For this exercise we calculated the band gap, lattice parameter a and lattice parameter b of 11 crystals of space group Fmm2 that contain bromine with PBEsol, using VASP 6.6.1, and collected the results in the table. Mind that the mean atomic mass was not calculated in the same sense as the other columns: it is fixed by the chemical formula.

```
crystal	band gap (eV)	a (Å)	mean atomic mass (u)	b (Å)
Cs2Pb2Br5Cl	1.685	11.18	111.52	11.907
Cs2Al2Br3Cl3	1.270	10.35	66.58	10.889
Cs2Ga2Br3Cl3	0.832	10.38	75.13	10.859
Cs2In2Br3Cl3	0.784	10.87	84.15	11.395
Cs2AgAuBr5Cl	0.424	10.66	100.56	11.392
Cs2Tl2Br3Cl3	0.362	11.05	102.06	11.521
Ag3SBr	0.331	9.07	87.11	9.566
Rb2InAgBr3Cl3	0.331	10.30	73.97	10.858
Cs2SnI3Br3	0.284	11.14	111.66	11.237
Rb2SnI3Br3	0.247	10.88	101.12	11.228
Na3SbAs2Br2	0.000	9.26	62.55	12.269
```

Compare the mean atomic mass with the lattice parameter a: where one is higher, the other is usually larger too. The tendency does not hold for Ag3SBr and Cs2Al2Br3Cl3. The mean atomic mass of Ag3SBr is higher, 87.11 u against 66.58 u, but its lattice parameter a, 9.07 Å, is smaller than that of Cs2Al2Br3Cl3, 10.35 Å. Among the crystals that contain caesium, 7 in number, the lattice parameter a averages 10.80 Å. The other crystals average 9.88 Å. Consider Cs2Al2Br3Cl3 10.35 Å, Cs2Ga2Br3Cl3 10.38 Å, Cs2In2Br3Cl3 10.87 Å, Cs2Tl2Br3Cl3 11.05 Å. Only one element changes, down a group, and the lattice parameter a goes up at every step.

Not all of these crystals need be possible to make. The calculations do not settle that question, and some entries exist only on paper.